We calculated the minimum direct gap, ionisation energy and electron affinity of 12 films with (110) faces with MS2 in GPAW. The table collects the results. Before the calculations, each structure was relaxed with PBE.

| crystal | crystal structure | film | minimum direct gap (eV) | ionisation energy (eV) | electron affinity (eV) |
|---|---|---|---|---|---|
| LiZnN(110) | half-Heusler | 10.4 Å | 0.53 | 3.760 | 3.235 |
| AlAs(110) | zinc blende | 18.2 Å | 1.76 | 5.622 | 4.339 |
| LiGaS2(110) | I-42d | 10.0 Å | 3.17 | 6.557 | 3.389 |
| GaAs(110) | zinc blende | 16.3 Å | 1.02 | 5.111 | 4.093 |
| Cs2GeF6(110) | Fm-3m | 13.0 Å | 6.33 | 8.221 | 1.892 |
| ZrSnSe4(110) | Imma | 8.2 Å | 0.59 | 6.076 | 5.485 |
| ZnS(110) | zinc blende | 9.6 Å | 2.67 | 6.258 | 3.587 |
| PbTe(110) | rock salt | 11.6 Å | 0.52 | 4.726 | 4.323 |
| AlCuTe2(110) | I-42d | 10.8 Å | 1.41 | 5.170 | 4.099 |
| AlP(110) | zinc blende | 11.7 Å | 1.95 | 6.045 | 4.388 |
| GaP(110) | zinc blende | 5.8 Å | 1.01 | 5.667 | 4.976 |
| KCl(110) | CsCl type | 16.3 Å | 4.83 | 5.774 | 0.947 |

Among these crystals, Cs2GeF6(110) has the largest minimum direct gap, at 6.33 eV, and PbTe(110) the smallest minimum direct gap, at 0.52 eV. Where the ionisation energy is higher, the minimum direct gap is mostly larger as well. ZrSnSe4(110) runs against this tendency: its ionisation energy is higher than that of AlAs(110) (6.076 eV vs. 5.622 eV), but its minimum direct gap is smaller (0.59 eV vs. 1.76 eV). A pair with similar ionisation energy but clearly different minimum direct gap is GaP(110) (5.667 eV, 1.01 eV) and KCl(110) (5.774 eV, 4.83 eV).